Defect formation energy and density of states near the Fermi level of point defects in crystals that contain indium

For 9 point defects in crystals that contain indium, the table gives defect formation energy and density of states near the Fermi level. The values come from r2SCAN calculations that I run in VASP 6.6.1.

| crystal | crystal structure | defect | defect formation energy (eV) | DOS within 0.4 eV of the Fermi level (states/eV per atom) |
|---|---|---|---|---|
| La2MgIn9 | P-3m1 | Mg interstitial, cell of 37 atoms | 0.1 | 0.5 |
| In2Au2BiSb | P-4m2 | In vacancy (site 1 of 2), cell of 23 atoms | 1.0 | 0.4 |
| In7Sb2As5 | Immm | As interstitial, cell of 29 atoms | 0.6 | 0.3 |
| In4AgSbSe8 | R3m | Se vacancy (next to 1 Ag and 3 In), cell of 27 atoms | 2.7 | 0.2 |
| Ga4In2Sb3P3 | Pmm2 | Sb-on-In antisite, cell of 24 atoms | 1.9 | 0.1 |
| In5CuSe8 | F-43m | Cu-on-Se antisite (next to 1 Cu and 3 In), cell of 28 atoms | 3.3 | 0.2 |
| LaIn3 | Cu3Au type | La-on-In antisite, cell of 32 atoms | −0.4 | 0.5 |
| In4As2PN | R3m | In vacancy (next to 1 N), cell of 31 atoms | 4.6 | 0.3 |
| Ga2InAu2 | P6_3/mmc | Au vacancy, cell of 29 atoms | 1.4 | 0.4 |

On the whole, the density of states near the Fermi level falls as the defect formation energy rises: where the defect formation energy is higher, the density of states near the Fermi level tends to be lower. Compare the In vacancy in In4As2PN with the Sb-on-In antisite in Ga4In2Sb3P3. The defect formation energy is 4.6 eV for the In vacancy in In4As2PN and 1.9 eV for the Sb-on-In antisite in Ga4In2Sb3P3. The density of states near the Fermi level is 0.3 states/eV per atom and 0.1 states/eV per atom. So the In vacancy in In4As2PN has the higher defect formation energy and yet the higher density of states near the Fermi level. The Au vacancy in Ga2InAu2 and the As interstitial in In7Sb2As5 break the trend too: the Au vacancy in Ga2InAu2 has the higher defect formation energy (1.4 eV against 0.6 eV), yet its density of states near the Fermi level of 0.4 states/eV per atom is higher than the 0.3 states/eV per atom of the As interstitial in In7Sb2As5. The defect formation energy is highest for the In vacancy in In4As2PN, at 4.6 eV, and lowest for the La-on-In antisite in LaIn3, at −0.4 eV.